The bulk modulus and volume per atom of crystals of space group P3m1 that contain phosphorus

The following table presents calculated values of the bulk modulus and volume per atom for 11 crystals of space group P3m1 that contain phosphorus. The calculations were performed in UPET with PET-OMat-S.

<table>
<tr><th>crystal</th><th>bulk modulus (GPa)</th><th>volume per atom (Å³)</th></tr>
<tr><td>B3P2N</td><td>187</td><td>9.8</td></tr>
<tr><td>CrWP2</td><td>198</td><td>13.6</td></tr>
<tr><td>GaBP2</td><td>102</td><td>16.0</td></tr>
<tr><td>InB2AsP2</td><td>95</td><td>16.5</td></tr>
<tr><td>Al5InP6</td><td>77</td><td>21.7</td></tr>
<tr><td>Al3As2P</td><td>72</td><td>22.6</td></tr>
<tr><td>Ga3As2P</td><td>64</td><td>22.8</td></tr>
<tr><td>Al3Ga3As5P</td><td>65</td><td>23.2</td></tr>
<tr><td>In3As2P</td><td>51</td><td>28.6</td></tr>
<tr><td>Al3Ga3Sb5P</td><td>49</td><td>28.6</td></tr>
<tr><td>AlIn7Sb5P3</td><td>43</td><td>31.8</td></tr>
</table>

The bulk modulus ranges from 43 GPa for AlIn7Sb5P3 to 198 GPa for CrWP2. As a general tendency, rather than a rule, the crystals with a larger volume per atom are those with a lower bulk modulus. CrWP2 departs from this tendency: its volume per atom is larger than that of B3P2N (13.6 Å³ against 9.8 Å³), yet its bulk modulus is higher (198 GPa against 187 GPa). The bulk modulus decreases monotonically along Al3As2P 72 GPa, Ga3As2P 64 GPa, In3As2P 51 GPa, a series in which one element descends a group of the periodic table. Separating the 5 crystals that contain aluminium from the remainder gives mean values of the bulk modulus of 61 GPa and 116 GPa, respectively.